**Crystals of four elements and their calculated Young's modulus, minimum direct gap, effective hole mass and Poisson's ratio**

The values in the table come from HSE06 calculations in the unnamed plane-wave code and give the Young's modulus, minimum direct gap, effective hole mass and Poisson's ratio of 10 crystals of four elements.

```
crystal             Young's modulus (GPa)  minimum direct gap (eV)  hole mass (mₑ)  Poisson's ratio
YAlCO (P6_3mc)                        270                    3.131           0.600            0.227
Al2GaSbAs2 (P3m1)                      99                    0.651           0.207            0.248
Ca2ScBiO6 (R-3)                       187                    4.275           1.211            0.267
La2TaN3O (Immm)                       266                    1.263           0.383            0.273
YScCO (P6_3mc)                        183                    2.163           1.099            0.286
InSb2BrO4 (P4/mmm)                    105                    2.586           0.720            0.289
TiGeN2O (Cc)                          115                    4.077           1.859            0.310
Ca2AuBrO2 (R-3m)                       64                    4.072           0.839            0.323
La4TeSO4 (Cmmm)                        76                    3.425           0.643            0.330
Ca3MgC4N8 (R-3m)                       69                    5.246           0.897            0.352
```

Ca3MgC4N8 has the highest Poisson's ratio in the table, 0.352, and YAlCO has the lowest, 0.227. The Poisson's ratio and the Young's modulus largely run against each other: a higher Poisson's ratio usually comes with a lower Young's modulus. The tendency does not hold for YScCO and Al2GaSbAs2. With 0.286 against 0.248, YScCO has the higher Poisson's ratio, yet its Young's modulus is higher: 183 GPa against 99 GPa. Averaged over the 3 crystals that contain calcium, the Poisson's ratio is 0.314, compared with 0.280 for the rest.